# Calculated shear modulus, elastic constant C33 and elastic constant C13 of crystals that contain phosphorus

The table lists the shear modulus, elastic constant C33 and elastic constant C13 of 13 crystals that contain phosphorus, calculated with PET-MAD-S 1.6 in UPET. Mean atomic mass is determined by the formula and was not computed.

```
crystal    structure  shear modulus (GPa)  mean atomic mass (u)  C33 (GPa)  C13 (GPa)
AlB5P5N         P31m                133.2                    21        439       54.5
Ga2InP3        I-4m2                 42.8                    58        115       54.5
Mo2SbP         P-6m2                106.5                    86        382      133.6
Al5P3N2          R3m                 59.4                    26        260       63.5
SiPbP2          P3m1                  9.2                    74         11        2.0
Al5BP2N4        P3m1                 93.7                    22        345       84.4
Mg2Cu2AsP      P-6m2                 17.7                    47        100       32.7
ScAlP2         P-4m2                 17.1                    33        119       62.3
Al4SbAsP2        R3m                 38.1                    46        142       35.1
AlGa4InP6       P3m1                 45.1                    51        173       33.2
AlB6P7           R3m                118.1                    22        370       62.3
AlBP2          P-4m2                 77.6                    25        234       60.4
BaSrMg4P4      P-3m1                 42.2                    45        103       25.4
```

A higher elastic constant C33 is mostly accompanied by a higher shear modulus. Compared with BaSrMg4P4, ScAlP2 has a higher elastic constant C33 (119 GPa against 103 GPa), while its shear modulus is lower (17.1 GPa against 42.2 GPa). Al4SbAsP2 and Ga2InP3 also depart from the trend. Al4SbAsP2 has the higher elastic constant C33 (142 GPa against 115 GPa), but its shear modulus is lower than that of Ga2InP3 (38.1 GPa against 42.8 GPa). Crystals that contain boron (4 in total) show a mean elastic constant C33 of 347 GPa, compared with 156 GPa for the others.